# Density of states near the Fermi level, density, bulk modulus and mean nearest-neighbour distance for a set of crystals that contain tantalum

Below are 6 crystals that contain tantalum with their density of states near the Fermi level, density, bulk modulus and mean nearest-neighbour distance. Each value was calculated in the unnamed code with HISS.

```
crystal    structure  DOS within 0.2 eV of the Fermi level (states/eV per atom)  density (g/cm³)  bulk modulus (GPa)  mean nearest-neighbour distance (Å)
ZrTa2SiC4       P3m1                                                      0.428             8.17                 199                                 2.00
HfTa2SiC4       P3m1                                                      0.396             9.58                 204                                 2.00
TaPd            R-3m                                                      0.729            14.65                 209                                 2.83
TaPd          P4/nmm                                                      0.330            14.69                 233                                 2.68
TiTaW2       Heusler                                                      0.952            15.24                 243                                 2.76
TaNbW2       Heusler                                                      0.689            16.05                 271                                 2.78
```

Ranking the crystals by density gives the same list as ranking them by bulk modulus. No crystal is out of place.